The table below lists the formation energy, mean nearest-neighbour distance and c-axis lattice thermal conductivity at 300 K of 8 crystals that contain magnesium, calculated with PET-OMat-S+D3(BJ) in UPET.

| crystal | structure | formation energy (eV/atom) | mean nearest-neighbour distance (Å) | c-axis lattice thermal conductivity at 300 K (W/(m K)) |
|---|---|---|---|---|
| MgCu2GeTe4 | I-42m | -0.198 | 2.5908 | 2.9 |
| NaMgSb | P4/nmm | -0.502 | 2.9515 | 1.7 |
| RbMgSb | P4/nmm | -0.570 | 3.1715 | 1.7 |
| CsMgSb | P4/nmm | -0.583 | 3.2136 | 0.9 |
| Mg2PI | R-3m | -0.895 | 2.7140 | 1.7 |
| BaMg2P2 | P-3m1 | -0.949 | 2.7360 | 5.5 |
| MgZn2S3 | R3m | -1.071 | 2.3455 | 12.7 |
| Mg3TeSe2 | I-4m2 | -1.071 | 2.6072 | 4.7 |

- There is a general tendency for the mean nearest-neighbour distance to be smaller in crystals whose c-axis lattice thermal conductivity at 300 K is higher.
- Comparing BaMg2P2 with MgCu2GeTe4 gives a counterexample. The c-axis lattice thermal conductivity at 300 K is higher for BaMg2P2 (5.5 W/(m K) against 2.9 W/(m K)), while the mean nearest-neighbour distance is larger (2.7360 Å against 2.5908 Å).
- Taking the 3 crystals that contain antimony as a group gives a mean c-axis lattice thermal conductivity at 300 K of 1.4 W/(m K), compared with 5.5 W/(m K) for the rest of the table.